# Worked example: effective electron mass, longitudinal speed of sound and bulk modulus of crystals of three elements

We start from a table of 16 crystals of three elements. The columns give the effective electron mass, longitudinal speed of sound and bulk modulus, which were obtained from PBE calculations run in SIESTA.

| crystal | electron mass (mₑ) | longitudinal speed of sound (km/s) | bulk modulus (GPa) |
|---|---|---|---|
| Mg2SnO4 (spinel) | 0.236 | 6.9 | 136.4 |
| Cs3KCl4 (Pm-3m) | 0.437 | 3.0 | 15.9 |
| RbK3H4 (Pm-3m) | 0.481 | 3.9 | 13.6 |
| Li2PtH4 (I4/mmm) | 0.369 | 3.1 | 30.3 |
| Al2AsP (R3m) | 0.327 | 6.7 | 73.1 |
| RuOsP4 (P2_1/c) | 0.785 | 7.2 | 198.3 |
| K2MgO2 (Immm) | 0.356 | 5.1 | 40.7 |
| HfPtGe (half-Heusler) | 0.991 | 4.3 | 156.6 |
| YIn2N3 (P-3m1) | 0.103 | 6.0 | 149.5 |
| MgZnO2 (R-3m) | 0.257 | 7.7 | 174.0 |
| TiPtSi (half-Heusler) | 0.526 | 5.5 | 174.0 |
| HfPtSi (half-Heusler) | 1.025 | 4.7 | 168.0 |
| HfGeO4 (Cmmm) | 0.300 | 6.6 | 195.3 |
| BaTiO3 (cubic perovskite) | 0.588 | 7.2 | 163.5 |
| NbAlO4 (I4_1/a) | 1.787 | 7.2 | 209.6 |
| Y2InN3 (Immm) | 0.375 | 6.6 | 153.8 |

Comparing the columns, crystals with a higher longitudinal speed of sound mostly have a higher bulk modulus as well. A departure from this is found for Al2AsP and HfPtSi. Although the longitudinal speed of sound of Al2AsP is higher (6.7 km/s versus 4.7 km/s), its bulk modulus is lower (73.1 GPa versus 168.0 GPa). A further exception is found with Mg2SnO4 and TiPtSi. Of the two, Mg2SnO4 has the higher longitudinal speed of sound, 6.9 km/s compared with 5.5 km/s for TiPtSi, but its bulk modulus is lower, at 136.4 GPa against 174.0 GPa. Splitting the table helps here. The 3 crystals that contain potassium average 23.4 GPa in bulk modulus, while the rest average 152.5 GPa. Of all the crystals listed, NbAlO4 has the highest bulk modulus, 209.6 GPa, while RbK3H4 has the lowest, 13.6 GPa. A useful pair to look at is Al2AsP and Y2InN3. With a longitudinal speed of sound of 6.7 km/s and 6.6 km/s they are close, yet the bulk modulus is 73.1 GPa for Al2AsP and 153.8 GPa for Y2InN3.